## Crystals that contain titanium, calculated volume per atom and density

In the table below, 15 crystals that contain titanium are listed together with their volume per atom and density, which were calculated with PET-MAD-S 1.6 using UPET.

```
crystal      structure  volume per atom (Å³)  density (g/cm³)
LaTiAl4         P6/mmm                20.381             4.00
ZrTi3Si8            Cm                14.817             4.29
ZrTiO4            Pmma                12.856             4.37
TiSnPb2S6         Amm2                28.104             4.57
Ti2Si3Ge        C222_1                14.326             4.88
Zr2HfTiO8           Cm                13.544             5.48
Ti2GaN        P6_3/mmc                12.947             5.75
Zr2TiC3         I4/mmm                12.267             6.01
TiNb              Pmm2                17.686             6.61
ZrTiNbN3          I4mm                10.957             6.92
TiVMo2N4         P-6m2                 9.544             7.54
Ti3Zn2W         P4/mmm                15.606             8.13
Ti2NiPd3Ge3       Amm2                15.116             8.44
HfTiSiC         Pmc2_1                13.072             8.46
TiTa3             Cmmm                17.906            13.69
```

In this set, the density is highest for TiTa3 and lowest for LaTiAl4, with values of 13.69 g/cm³ and 4.00 g/cm³. No clear relation between the density and the volume per atom is seen in this table. The density is obtained as the mean atomic mass divided by the volume per atom. With the mass in u and the volume in Å³, the quotient is multiplied by 1.6605 to give g/cm³.